### Calculated bulk modulus and mean nearest-neighbour distance of crystals of space group P6/mmm

This memo collects calculated bulk modulus and mean nearest-neighbour distance for 11 crystals of space group P6/mmm. The calculations were run with MACE-MPA-0 in MACE.

```
crystal,bulk modulus (GPa),mean nearest-neighbour distance (Å)
TaB2,240.5,2.0085
HfCo3C2,316.3,2.1154
HoB2,173.9,2.1434
NbCo6Ge6,176.5,2.4382
ScCo5,168.5,2.4588
NbRh6Ge6,187.4,2.5296
NbIr6Ge6,235.1,2.5583
BaLi9Co2,17.9,2.6589
LuAl5,78.8,2.7803
ThAl2,88.4,2.7936
Hf,130.9,2.9551
```

The mean nearest-neighbour distance and the bulk modulus mostly move in opposite directions. A crystal with a larger mean nearest-neighbour distance usually has a lower bulk modulus. Compare NbIr6Ge6 and HoB2: the mean nearest-neighbour distance is larger for NbIr6Ge6 (2.5583 Å as opposed to 2.1434 Å), yet the bulk modulus of NbIr6Ge6 is higher, at 235.1 GPa against 173.9 GPa. At the upper end of the bulk modulus values is HfCo3C2, with 316.3 GPa. At the lower end is BaLi9Co2, with 17.9 GPa.